### The minimum direct gaps of crystals that contain lanthanum

This table gives the minimum direct gaps of 16 crystals that contain lanthanum. The figures were calculated, using WC within GPAW. We take the structures as relaxed with PBEsol, a separate method from the one behind the tabulated values. The column of mean atomic masses needs no calculation, since it comes straight from the formula.

| crystal | minimum direct gap (eV) | mean atomic mass (u) |
|---|---|---|
| La2Pt2O7 (Fd-3m) | 1.29 | 71 |
| Sr3LaTa3O12 (R3m) | 3.23 | 60 |
| LaCuO2 (R-3m) | 2.43 | 59 |
| LaCd2SbO6 (R-3) | 1.97 | 58 |
| LaNbO4 (Cmmm) | 2.40 | 49 |
| LaZn2SbO6 (R-3) | 2.80 | 49 |
| NaLiLa2Sn4O12 (Pm) | 2.33 | 49 |
| LaLuAl2O6 (Imm2) | 4.38 | 46 |
| NaLaZr2O6 (Cm) | 3.66 | 44 |
| NaLaZr2O6 (Pmm2) | 3.63 | 44 |
| LaAlO3 (cubic perovskite) | 3.54 | 43 |
| LaMg2SbO6 (R-3) | 3.70 | 41 |
| LaYAl2O6 (Imm2) | 4.12 | 38 |
| KLaTi2O6 (P4/mmm) | 2.05 | 37 |
| NaLaTi2O6 (I-42m) | 2.11 | 35 |
| NaLiLa2Ti4O12 (P1) | 2.30 | 35 |

Across the table, the minimum direct gap does not follow the mean atomic mass in any clear way. For the minimum direct gap, the extremes are LaLuAl2O6 (4.38 eV) and La2Pt2O7 (1.29 eV), the former being the largest and the latter the smallest.